We calculated the band gaps of 10 crystals of space group C2/m. The calculations used HSE06 and were run in the unnamed code. All structures come from an earlier relaxation with PBE. Unlike the other columns, the mean atomic mass was not calculated. It is taken from the formula.

| crystal | mean atomic mass (u) | band gap (eV) |
|---|---|---|
| Ca4NbSbS8 | 45.10 | 0.0 |
| Zn6CdO7 | 44.05 | 2.0 |
| Sr2SiN2Cl2 | 43.18 | 3.9 |
| TaVO5 | 44.56 | 2.4 |
| HfSiO4 | 45.10 | 5.9 |
| SnO2 | 50.24 | 2.4 |
| Sc4In3N7 | 44.45 | 2.6 |
| K2MgSnF6 | 33.52 | 4.0 |
| Nb4VN5 | 49.26 | 0.0 |
| ZrHfO4 | 55.62 | 5.7 |

Ca4NbSbS8 and TaVO5 are close in mean atomic mass, at 45.10 u and 44.56 u. In band gap they are far apart, at 0.0 eV and 2.4 eV. No clear link between the mean atomic mass and the band gap appears in these results.